### Data: mean nearest-neighbour distance, elastic constant C44, shear modulus and bulk modulus of crystals of three elements

For each of 13 crystals of three elements, the table gives mean nearest-neighbour distance, elastic constant C44, shear modulus and bulk modulus. These are SevenNet-l3i5 results obtained with SevenNet 0.13.0.

```
crystal       structure  mean nearest-neighbour distance (Å)  C44 (GPa)  shear modulus (GPa)  bulk modulus (GPa)
ScAlN2           P4/mmm                               2.1679     169.20               139.42              218.39
TaWC               P3m1                               2.1420      94.36                77.76              220.26
YInN2          I4_1/amd                               2.3169      87.78                79.68              143.80
Zr3NbN4           Pm-3m                               2.2865      85.43               113.78              252.14
CdGeN2             P3m1                               1.9469      44.48                45.83              123.32
NiIrGe         P6_3/mmc                               2.4515      44.19                57.03              235.03
Nb3Al3N8            P-6                               1.8801      34.49                33.27              134.16
NiPtSi     half-Heusler                               2.3971      34.08                34.68              164.05
Sr4Al6O13         I-43m                               1.9209      31.22                30.22               84.66
CuPd2Sn3           R-3c                               2.6726      31.21                14.04               90.52
GeSb2O6              R3                               1.9947      29.80                29.37               63.09
NbCoSi     half-Heusler                               2.4529      27.89                33.88              180.67
Ce2AuO4          I4/mmm                               2.2696       4.09                29.51              150.29
```

As a tendency, bulk modulus is higher in crystals whose shear modulus is higher. Against the tendency: shear modulus 79.68 GPa for YInN2 and 33.88 GPa for NbCoSi, bulk modulus 143.80 GPa and 180.67 GPa. The bulk modulus of YInN2 is thus lower despite its higher shear modulus. Compared with Ce2AuO4, CdGeN2 too has the higher shear modulus (45.83 GPa against 29.51 GPa) but a bulk modulus that is lower (123.32 GPa against 150.29 GPa). The mean bulk modulus is 99.35 GPa among the 3 crystals that contain oxygen and 176.23 GPa among the others. Similar shear modulus, different bulk modulus: GeSb2O6 (29.37 GPa, 63.09 GPa) and Ce2AuO4 (29.51 GPa, 150.29 GPa).